# Calculated mean nearest-neighbour distance, elastic constant C13 and elastic constant C11 of crystals of space group R3m

In MACE, with MACE-MPA-0, the mean nearest-neighbour distance, elastic constant C13 and elastic constant C11 were calculated for 10 crystals of space group R3m, and the table reports the results.

```json
[
  {"crystal": "Zn4CdHg3Se8", "mean nearest-neighbour distance (Å)": 2.5445, "C13 (GPa)": 30, "C11 (GPa)": 71.16},
  {"crystal": "ScInS2", "mean nearest-neighbour distance (Å)": 2.7411, "C13 (GPa)": 20, "C11 (GPa)": 73.56},
  {"crystal": "Al2Ga3Bi2As3", "mean nearest-neighbour distance (Å)": 2.5511, "C13 (GPa)": 30, "C11 (GPa)": 73.84},
  {"crystal": "Ga2In2Sb3P", "mean nearest-neighbour distance (Å)": 2.6625, "C13 (GPa)": 25, "C11 (GPa)": 80.26},
  {"crystal": "CuGeAsS", "mean nearest-neighbour distance (Å)": 2.3111, "C13 (GPa)": 32, "C11 (GPa)": 100.92},
  {"crystal": "AlIn3SbP3", "mean nearest-neighbour distance (Å)": 2.5116, "C13 (GPa)": 40, "C11 (GPa)": 107.45},
  {"crystal": "InB6Sb5P2", "mean nearest-neighbour distance (Å)": 2.2127, "C13 (GPa)": 26, "C11 (GPa)": 131.61},
  {"crystal": "HfTiV2Si4", "mean nearest-neighbour distance (Å)": 2.5176, "C13 (GPa)": 100, "C11 (GPa)": 174.10},
  {"crystal": "ScZn3InO6", "mean nearest-neighbour distance (Å)": 2.0186, "C13 (GPa)": 77, "C11 (GPa)": 203.75},
  {"crystal": "ZrHfNO", "mean nearest-neighbour distance (Å)": 2.2334, "C13 (GPa)": 166, "C11 (GPa)": 310.72}
]
```

In general, a larger mean nearest-neighbour distance goes with a lower elastic constant C11 in this table. The tendency does not hold for Ga2In2Sb3P and Zn4CdHg3Se8. Of the two, Ga2In2Sb3P has the larger mean nearest-neighbour distance (2.6625 Å against 2.5445 Å), while its elastic constant C11 is higher: 80.26 GPa against 71.16 GPa. Although the mean nearest-neighbour distance of Zn4CdHg3Se8 (2.5445 Å) is close to that of HfTiV2Si4 (2.5176 Å), the elastic constants C11 are clearly apart, 71.16 GPa and 174.10 GPa.

Calculations of this kind do not show whether all of these crystals can be made, and some exist only on paper.